**Calculated maximum atomic spin moments of crystals that contain cobalt**

This table gives calculated maximum atomic spin moments for 10 crystals that contain cobalt. The method is r2SCAN, and the calculations were done in VASP. Before these calculations, the structures had been relaxed with PBE+U. The mean atomic mass is taken from the formula of each crystal. It is not a result of the calculations.

```
crystal,structure,max. spin moment of an atom (μB),mean atomic mass (u)
LaMn6CoO12,C2/m,3.9,36
Fe3CoSb8O16,C222,3.6,52
FeCo4O5,P-1,3.6,37
CsTiCoO4,Cm,2.9,43
SrCoAsO5,C2,2.9,38
Ba2GaCoF9,P2_1,2.8,44
BaInCo4O7,Cmc2_1,2.7,46
Li3NbCo4O8,C2/m,2.6,30
Na2V3CoO8,R3c,2.6,28
KTlCoO2,C2/c,2.5,67
```

Between the maximum atomic spin moment and the mean atomic mass, this table shows no clear connection. LaMn6CoO12 has the largest maximum atomic spin moment in the table, 3.9 μB. The smallest maximum atomic spin moment belongs to KTlCoO2, at 2.5 μB.